This entry covers 12 crystals that contain silicon. Their formation energy, band gap on the k-point mesh and net spin moment per atom come from PBE+U calculations run in VASP 6.6.1. A gap below 0.1 eV counts as zero. The mean atomic mass needs no calculation, since the formula alone fixes it.

\begin{tabular}{lrrrr}
\hline
crystal & formation energy (eV/atom) & gap on the k-point mesh (eV) & net moment per atom (μB) & mean atomic mass (u) \\
\hline
Li2MnSi2O6 (C2/c) & -2.81 & 3.4 & 0.455 & 20.1 \\
K2CoSi2O6 (C222\_1) & -2.65 & 3.2 & 0.273 & 26.3 \\
GdAgSiO4 (Pnma) & -2.88 & 1.9 & 1.000 & 51.0 \\
CsNiSiO4 (P31c) & -2.14 & 1.6 & 0.000 & 40.5 \\
BaCo2Si2O8 (P1) & -2.53 & 1.5 & 0.615 & 33.8 \\
Eu3Pd4Si2Ge2 (Immm) & -0.73 & 0.0 & 1.949 & 98.5 \\
Eu2RuSi3 (P6/mmm) & -0.41 & 0.0 & 2.316 & 81.5 \\
Gd2CoNi2Si6 (P2/m) & -0.43 & 0.0 & 0.000 & 59.9 \\
Gd4Ir9Si5 (R-3m) & -0.93 & 0.0 & 1.574 & 138.9 \\
Gd3Si3Ge2 (P-62c) & -0.63 & 0.0 & 0.000 & 87.7 \\
GdRh3Si7 (R-3c) & -0.67 & 0.0 & 0.000 & 60.2 \\
Gd3Ag4Si6 (I4/mmm) & -0.29 & 0.0 & 1.652 & 82.4 \\
\hline
\end{tabular}

As a rule, the band gap on the k-point mesh goes down as the formation energy goes up, though not in every case. It does not hold for Li2MnSi2O6 and GdAgSiO4. Here the crystal with the higher formation energy, Li2MnSi2O6 (−2.81 eV/atom against −2.88 eV/atom), is also the one whose band gap on the k-point mesh is larger (3.4 eV against 1.9 eV). Splitting the table helps here: 5 crystals contain oxygen, with a mean formation energy of −2.60 eV/atom, against −0.58 eV/atom for the others. The highest formation energy belongs to Gd3Ag4Si6, and the lowest to GdAgSiO4.